# Work function and density of states near the Fermi level for a set of films with (11-20) faces

The table lists the work function and density of states near the Fermi level of 16 films with (11-20) faces, calculated with PBEsol in SIESTA. Before these calculations, all structures had been relaxed with r2SCAN.

```
crystal          crystal structure    film  work function (eV)  DOS within 0.2 eV of the Fermi level (states/eV per atom)
RuO3(11-20)                 P6_322   4.7 Å                6.30                                                      0.671
NiS(11-20)                     R3m  18.8 Å                5.28                                                      0.461
Si3C(11-20)                   P3m1   5.1 Å                5.06                                                      0.504
Ni4PdPt2(11-20)                R3m   5.3 Å                4.80                                                      1.987
PtRu(11-20)                WC type   9.6 Å                4.76                                                      1.494
Co2NiSi6(11-20)              P-3m1   5.6 Å                4.75                                                      0.524
VGe2(11-20)                 P6_222   4.0 Å                4.40                                                      0.716
AgSnBi(11-20)                 R-3m   4.5 Å                4.19                                                      0.538
Nb2PC(11-20)              P6_3/mmc   8.2 Å                3.94                                                      0.631
NbS(11-20)               NiAs type   6.5 Å                3.88                                                      0.737
V2SiC(11-20)                  R-3m   4.3 Å                3.83                                                      0.551
Ti2CN(11-20)                  R-3m   7.5 Å                3.38                                                      0.344
HfTiNbN3(11-20)               P3m1   4.6 Å                3.26                                                      0.579
NbVC(11-20)                   P3m1   4.5 Å                3.18                                                      0.877
BaHfAs2(11-20)                R-3m  10.0 Å                3.07                                                      0.262
ScTaN2(11-20)             P6_3/mmc   4.6 Å                2.97                                                      0.539
```

The density of states near the Fermi level does not follow the work function in any clear way here. The work function ranges from 2.97 eV for ScTaN2(11-20) to 6.30 eV for RuO3(11-20).